# Point defects in crystals that contain ruthenium compared by density of states near the Fermi level and change in volume per atom

Tabulated are calculated density of states near the Fermi level and change in volume per atom (r2SCAN, VASP) for 11 point defects in crystals that contain ruthenium.

```
crystal    crystal structure                                              defect  DOS within 0.4 eV of the Fermi level (states/eV per atom)  change in volume (%)
RhRu3                  P-6m2  16.7% Au, −0.5% biaxial strain in the (0001) plane                                                        1.0                 3.105
Ru3Mo               P6_3/mmc                                               25% V                                                        1.0                -0.933
Ru                       hcp                          Sb-doped, cell of 36 atoms                                                        0.8                 1.245
BaRuO3              P6_3/mmc                          Sb-doped, cell of 30 atoms                                                        0.6                 2.275
YRu3B2                P6/mmm                                             16.7% P                                                        0.5                 3.190
ThRu2Ge2              I4/mmm                          Bi-doped, cell of 25 atoms                                                        0.4                 2.778
ThRu2B2                 Fddd                                            12.5% Fe                                                        0.3                -1.831
Al2PtRu              Heusler                                              25% Ga                                                        0.3                 0.819
TiRu               CsCl type                           W-doped, cell of 32 atoms                                                        0.3                 0.086
Al5Rh2Ru3               C2/m                                              20% Sn                                                        0.3                 5.242
Sr2ZrRuO6               I4/m                                             8.33% F                                                        0.2                 1.176
```

Here the change in volume per atom does not follow the density of states near the Fermi level in any evident way. The change in volume per atom ranges from -1.831 % for ThRu2B2 with 12.5% Fe to 5.242 % for Al5Rh2Ru3 with 20% Sn.